Here you'll find 10 crystals of three elements. For each, the band gap and density were calculated with r2SCAN+D3(BJ)-ATM in the unnamed code.

| crystal | structure | band gap (eV) | density (g/cm³) |
|---|---|---|---|
| In3Sb2As | Imm2 | 0.000 | 5.65 |
| La2SeS | P4/mmm | 0.000 | 6.04 |
| InBrO | Fddd | 0.000 | 6.54 |
| NbMoSe4 | Cm | 0.000 | 6.56 |
| YSc4N5 | I4/m | 0.406 | 4.70 |
| TiBr2F2 | Cmmm | 0.781 | 3.35 |
| B6Sb5P | P31m | 0.938 | 5.86 |
| Nb2Br5Cl3 | Cm | 1.060 | 4.14 |
| Ga2SbP | I-42d | 1.268 | 5.09 |
| Al5InN6 | P31m | 3.655 | 4.17 |

There is a general tendency here: the band gap is mostly smaller where the density is higher. Ga2SbP and TiBr2F2 go against the trend. With 5.09 g/cm³ against 3.35 g/cm³, Ga2SbP has the higher density, yet its band gap of 1.268 eV is larger than the 0.781 eV of TiBr2F2. The density ranges from 3.35 g/cm³ for TiBr2F2 up to 6.56 g/cm³ for NbMoSe4. Although the density of Nb2Br5Cl3 (4.14 g/cm³) is close to that of Al5InN6 (4.17 g/cm³), the band gap is quite different: 1.060 eV for Nb2Br5Cl3 and 3.655 eV for Al5InN6.